## Maximum shift of a host atom and outward shift of the neighbours for a set of point defects in crystals that contain silicon

Given below are maximum shift of a host atom and outward shift of the neighbours of 13 point defects in crystals that contain silicon, as calculated with PET-OMat-S using UPET.

| crystal | crystal structure | defect | max. shift of a host atom (Å) | mean outward shift of neighbours (Å) |
|---|---|---|---|---|
| WMoSi3Ge | P4mm | W-on-Ge antisite, cell of 24 atoms | 0.025 | 0.000 |
| Si3Ge3N8 | R-3m | Ge-on-Si antisite (4-fold site), cell of 28 atoms | 0.083 | 0.070 |
| SiSnC2 | P6_3mc | Si-on-Sn antisite, cell of 32 atoms | 0.222 | -0.192 |
| SiGe3 | P-4m2 | Si vacancy, cell of 31 atoms | 0.291 | -0.279 |
| Si3Ge | P3m1 | Si vacancy (site 9 of 9), cell of 35 atoms | 2.173 | -0.594 |
| WMoSi4 | C2/m | Mo vacancy, cell of 35 atoms | 0.059 | -0.036 |
| PdSi | Pnma | Pd vacancy, cell of 31 atoms | 0.209 | -0.086 |
| SiC | P6_3mc | Si vacancy (site 1 of 2), cell of 31 atoms | 0.198 | 0.172 |
| Pt2Si | I4/mmm | Pt-on-Si antisite, cell of 24 atoms | 0.138 | 0.124 |
| SiGe5Sn2 | R3m | Ge-on-Sn antisite (next to 4 Ge), cell of 32 atoms | 0.133 | -0.115 |
| Si2Ge3Sn | P3m1 | Si-on-Sn antisite, cell of 24 atoms | 0.192 | -0.169 |
| Ni3RuSi8 | Pm-3m | Si vacancy, cell of 23 atoms | 0.040 | -0.012 |
| Si2SnC | R3m | C-on-Si antisite (next to 3 Si and 1 Sn), cell of 28 atoms | 0.302 | -0.278 |

A tendency is seen: as the outward shift of the neighbours rises, the maximum shift of a host atom mostly falls. The trend is not followed by the Si vacancy in SiC and the Mo vacancy in WMoSi4. The outward shift of the neighbours of the Si vacancy in SiC is larger (0.172 Å, against -0.036 Å for the Mo vacancy in WMoSi4), while the maximum shift of a host atom of the Si vacancy in SiC, at 0.198 Å, is larger than the 0.059 Å of the Mo vacancy in WMoSi4. The largest maximum shift of a host atom is found for the Si vacancy in Si3Ge (2.173 Å), the smallest for the W-on-Ge antisite in WMoSi3Ge (0.025 Å).